**Volume per atom and formation energy of crystals that contain lead**

For this part of the report, 7 crystals that contain lead were calculated with PBEsol in VASP, and their volume per atom and formation energy are given in the table. No calculation was needed for the mean atomic mass, as it was obtained from the formula of each crystal.

| crystal | volume per atom (Å³) | mean atomic mass (u) | formation energy (eV/atom) |
|---|---|---|---|
| LaPb2Bi (P4/mmm) | 29.523 | 190.57 | -0.5298 |
| Ge2Pb (P3m1) | 27.807 | 117.49 | 0.2161 |
| Hf2SnPb3O9 (P3m1) | 13.988 | 82.75 | -2.2812 |
| SiPb2C2 (R3m) | 18.624 | 93.30 | 1.3368 |
| GeSnPb2 (P3m1) | 32.390 | 151.44 | 0.2867 |
| Pb2TeO5 (C2/m) | 17.231 | 77.75 | -1.0731 |
| RuPbSeO3 (Amm2) | 15.596 | 72.54 | -0.6654 |

The highest formation energy in the table was found for SiPb2C2, at 1.3368 eV/atom, while the lowest formation energy was that of Hf2SnPb3O9, at -2.2812 eV/atom. I found that a larger volume per atom usually went together with a higher formation energy. An exception to this was LaPb2Bi: its volume per atom (29.523 Å³) was larger than that of SiPb2C2 (18.624 Å³), but its formation energy (-0.5298 eV/atom) was lower than that of SiPb2C2 (1.3368 eV/atom). Splitting the table into the 3 crystals that contain oxygen and the rest gave a mean formation energy of -1.3399 eV/atom for the first group and 0.3274 eV/atom for the second.